# Point defects in crystals that contain antimony: density of states near the Fermi level and outward shift of the neighbours

Each row of the table is one of 9 point defects in crystals that contain antimony. The columns give the density of states near the Fermi level and outward shift of the neighbours from PBEsol calculations. The unnamed code was used for all of them.

| crystal | crystal structure | defect | DOS within 0.4 eV of the Fermi level (states/eV per atom) | mean outward shift of neighbours (Å) |
|---|---|---|---|---|
| CoSbS | Pmn2_1 | S-on-Co antisite, cell of 24 atoms | 0.30 | 0.213 |
| Al3InSbAs2P | Amm2 | Sb-on-P antisite, cell of 32 atoms | 0.37 | 0.191 |
| Al3GaSbN3 | – | Al vacancy (site 3 of 3), sheet, cell of 31 atoms | 0.29 | 0.191 |
| In4AgSbSe8 | R3m | Sb-on-In antisite (4-fold site), cell of 28 atoms | 0.10 | 0.094 |
| Cu2Sb | P4/nmm | Sb vacancy, cell of 23 atoms | 0.31 | −0.013 |
| SrCu2Sb2 | P4/nmm | Sr vacancy, cell of 29 atoms | 0.34 | −0.017 |
| In7Sb2As5 | Immm | In vacancy (site 3 of 4), cell of 27 atoms | 0.58 | −0.077 |
| Ga3In2Sb5 | R3m | Ga-on-Sb antisite (site 1 of 5), cell of 30 atoms | 0.18 | −0.178 |
| Ga2SbAs | R3m | Sb vacancy (site 1 of 2), cell of 31 atoms | 0.13 | −0.318 |

The outward shift of the neighbours and the density of states near the Fermi level show no clear relation in this table. The range of the outward shift of the neighbours runs from −0.318 Å for the Sb vacancy in Ga2SbAs to 0.213 Å for the S-on-Co antisite in CoSbS.